Calculated Drude plasma energy, volume per atom, electron mean free path at 300 K and product of resistivity and mean free path for crystals that contain niobium

Below you'll find the Drude plasma energy, volume per atom, electron mean free path at 300 K and product of resistivity and mean free path of 12 crystals that contain niobium. Everything was calculated in the unnamed plane-wave code at the PBEsol level.

<table>
<tr><th>crystal</th><th>structure</th><th>Drude plasma energy (eV)</th><th>volume per atom (Å³)</th><th>electron mean free path at 300 K (nm)</th><th>resistivity × mean free path (×10⁻¹⁶ Ω m²)</th></tr>
<tr><td>TiTaNbN3</td><td>Amm2</td><td>3.3</td><td>10.28</td><td>5.8</td><td>14.957</td></tr>
<tr><td>NbGaCo2</td><td>P4/mmm</td><td>5.3</td><td>12.52</td><td>7.1</td><td>8.163</td></tr>
<tr><td>Nb3Au</td><td>Cmmm</td><td>5.7</td><td>17.25</td><td>6.8</td><td>9.290</td></tr>
<tr><td>Nb2GaC</td><td>R3m</td><td>4.6</td><td>14.14</td><td>8.1</td><td>13.147</td></tr>
<tr><td>Nb2VCN2</td><td>P-6m2</td><td>3.7</td><td>10.13</td><td>9.3</td><td>14.639</td></tr>
<tr><td>NbIr3</td><td>Cu3Au type</td><td>5.6</td><td>14.62</td><td>19.1</td><td>12.173</td></tr>
<tr><td>TaNbRuW</td><td>F-43m</td><td>3.7</td><td>15.84</td><td>13.6</td><td>16.784</td></tr>
<tr><td>TaNbMoP3</td><td>P3m1</td><td>3.5</td><td>15.04</td><td>8.8</td><td>17.877</td></tr>
<tr><td>NbMo5</td><td>P4/mmm</td><td>7.8</td><td>15.65</td><td>14.7</td><td>7.024</td></tr>
<tr><td>NbW2CN2</td><td>Amm2</td><td>4.3</td><td>10.36</td><td>5.9</td><td>12.762</td></tr>
<tr><td>ScNbC2</td><td>R-3m</td><td>3.3</td><td>11.47</td><td>14.4</td><td>26.753</td></tr>
<tr><td>Nb3Ru</td><td>Fm-3m</td><td>5.9</td><td>16.26</td><td>12.4</td><td>9.543</td></tr>
</table>

- Product of resistivity and mean free path and Drude plasma energy mostly pull in opposite directions in this table.
- Nb3Ru and NbGaCo2 don't follow the trend. The product of resistivity and mean free path of Nb3Ru is 9.543 ×10⁻¹⁶ Ω m², that of NbGaCo2 8.163 ×10⁻¹⁶ Ω m², yet Nb3Ru has the higher Drude plasma energy: 5.9 eV against 5.3 eV.
- Averaged over the 3 crystals that contain tantalum, Drude plasma energy comes to 3.5 eV. For all the others it's 5.1 eV.

One caveat: whether all of these crystals can be made is not something this kind of calculation shows, and some exist only on paper.